### Calculated values of minimum direct gap, volume per atom and density for a set of crystals of three elements

This table collects 8 crystals of three elements. Their minimum direct gap, volume per atom and density were calculated with the unnamed plane-wave code at the r2SCAN level.

```json
[
  {"crystal": "BaAgP", "structure": "P6_3/mmc", "minimum direct gap (eV)": 0.79, "volume per atom (Å³)": 26.169, "density (g/cm³)": 5.841},
  {"crystal": "LuSc4N5", "structure": "I4/m", "minimum direct gap (eV)": 1.01, "volume per atom (Å³)": 11.769, "density (g/cm³)": 5.994},
  {"crystal": "Ba3Bi2O6", "structure": "I4/mmm", "minimum direct gap (eV)": 1.33, "volume per atom (Å³)": 19.332, "density (g/cm³)": 7.230},
  {"crystal": "Zn3TeS2", "structure": "I-4m2", "minimum direct gap (eV)": 1.67, "volume per atom (Å³)": 22.344, "density (g/cm³)": 4.804},
  {"crystal": "Cs2PbO3", "structure": "Cmcm", "minimum direct gap (eV)": 2.06, "volume per atom (Å³)": 22.636, "density (g/cm³)": 6.370},
  {"crystal": "HfZnN2", "structure": "P3m1", "minimum direct gap (eV)": 2.93, "volume per atom (Å³)": 12.047, "density (g/cm³)": 9.369},
  {"crystal": "LiGe2N3", "structure": "Cmc2_1", "minimum direct gap (eV)": 3.48, "volume per atom (Å³)": 11.061, "density (g/cm³)": 4.860},
  {"crystal": "Al4GaN5", "structure": "R-3m", "minimum direct gap (eV)": 4.90, "volume per atom (Å³)": 8.463, "density (g/cm³)": 4.860}
]
```

Among the crystals in the table, Al4GaN5 has the largest minimum direct gap at 4.90 eV, and BaAgP has the smallest at 0.79 eV. There is a general trend in the table for the minimum direct gap to be smaller where the volume per atom is larger. One exception is Cs2PbO3. Its volume per atom is larger than that of LuSc4N5 (22.636 Å³ against 11.769 Å³), yet its minimum direct gap is larger (2.06 eV against 1.01 eV). The mean minimum direct gap is 3.08 eV for the 4 crystals that contain nitrogen and 1.46 eV for all the others.